Calculated Drude plasma energy, product of resistivity and mean free path, minimum optical phonon frequency and mean nearest-neighbour distance of crystals of space group P3m1 that contain antimony

Calculated with PBEsol in the unnamed code, the Drude plasma energy, product of resistivity and mean free path, minimum optical phonon frequency and mean nearest-neighbour distance of 9 crystals of space group P3m1 that contain antimony are collected in the table below.

| crystal | Drude plasma energy (eV) | resistivity × mean free path (×10⁻¹⁶ Ω m²) | min. optical phonon at Γ (cm⁻¹) | mean nearest-neighbour distance (Å) |
|---|---|---|---|---|
| InAu2SnSb | 7.40 | 10.06 | 49.5 | 2.7996 |
| InAgAu2Sb | 6.30 | 12.16 | 62.6 | 2.7930 |
| InAgAuSb | 6.39 | 12.77 | 71.0 | 2.7928 |
| AuPdSnSb | 6.45 | 11.60 | 66.2 | 2.7524 |
| InAu2PdSb | 5.78 | 12.58 | 73.0 | 2.7489 |
| AgPdSnSb | 6.30 | 11.72 | 80.7 | 2.7350 |
| InCuAuSb | 6.70 | 11.90 | 84.0 | 2.6652 |
| GaAuPdSb | 6.19 | 12.41 | 66.7 | 2.6600 |
| CuPdSnSb | 6.96 | 10.16 | 107.9 | 2.6600 |

As a general tendency, a larger mean nearest-neighbour distance goes with a lower minimum optical phonon frequency in this table. Compare AgPdSnSb with GaAuPdSb. The mean nearest-neighbour distance of AgPdSnSb is larger (2.7350 Å against 2.6600 Å), yet its minimum optical phonon frequency (80.7 cm⁻¹) is higher than that of GaAuPdSb (66.7 cm⁻¹).